# Shear modulus and band gap of crystals that contain aluminium

Consider the 19 crystals that contain aluminium in the table below, whose shear modulus and band gap have been obtained from LDA calculations run in GPAW 26.7.0.

```
crystal                shear modulus (GPa)  band gap (eV)
AlTlSe2 (I4/mcm)                     19.40            0.2
Al2Si2TeS (P2/m)                     19.43            0.8
ScAlSe3 (P3m1)                       20.62            1.1
AlGaIn2Sb4 (P-42m)                   26.42            0.1
Al3Rh (P-6m2)                        32.05            0.0
AlGaInAs3 (P3m1)                     36.98            0.2
GaAlAs2 (R3m)                        42.66            0.9
La2YAlO6 (R-3)                       46.40            4.3
GaAlP2 (P-4m2)                       49.81            1.4
HfAlCu2 (Heusler)                    57.43            0.0
Al2PN (P3m1)                         58.26            0.0
TiAlAu (half-Heusler)                61.64            0.8
Al3Co (Cu3Au type)                   70.30            0.0
TiAlNi2 (Heusler)                    73.71            0.0
TiTaAl6 (Cmmm)                      106.74            0.0
Ba2NbAlO6 (Fm-3m)                   112.82            3.1
Al3Ru4Si (Im-3m)                    128.00            0.0
TaMnAlIr (F-43m)                    129.57            0.0
ScAlInN3 (P3m1)                     136.32            1.6
```

No clear connection between the band gap and the shear modulus can be read from these values. The shear modulus is highest for ScAlInN3, at 136.32 GPa, and lowest for AlTlSe2, at 19.40 GPa.

It is usual for band gaps calculated with LDA to fall below the measured values.